# Crystals of four elements: Debye temperature, Young's modulus and mean nearest-neighbour distance

The table lists Debye temperature, Young's modulus and mean nearest-neighbour distance for 8 crystals of four elements. I calculated all values with PBEsol in VASP.

```
crystal,structure,elastic Debye temperature (K),Young's modulus (GPa),mean nearest-neighbour distance (Å)
MgZnCd2Te4,Cm,173,39,2.720
ZrHfTeO3,Pmm2,256,69,2.167
In2BSb2P,I-4m2,258,76,2.457
Zr2CdHgS6,R32,269,71,2.486
Ga4SbAs2P,P3m1,313,95,2.442
HfTiSi2S8,I-4m2,429,119,2.192
MgCdGe2O6,R3,538,195,1.933
AlInCO,P6_3mc,565,226,1.978
```

The mean nearest-neighbour distance ranges from 1.933 Å for MgCdGe2O6 to 2.720 Å for MgZnCd2Te4. The mean nearest-neighbour distance and the Young's modulus tend to move in opposite directions here. Compare In2BSb2P and ZrHfTeO3. The mean nearest-neighbour distance of In2BSb2P is larger (2.457 Å against 2.167 Å), but its Young's modulus, 76 GPa, is higher than that of ZrHfTeO3, 69 GPa.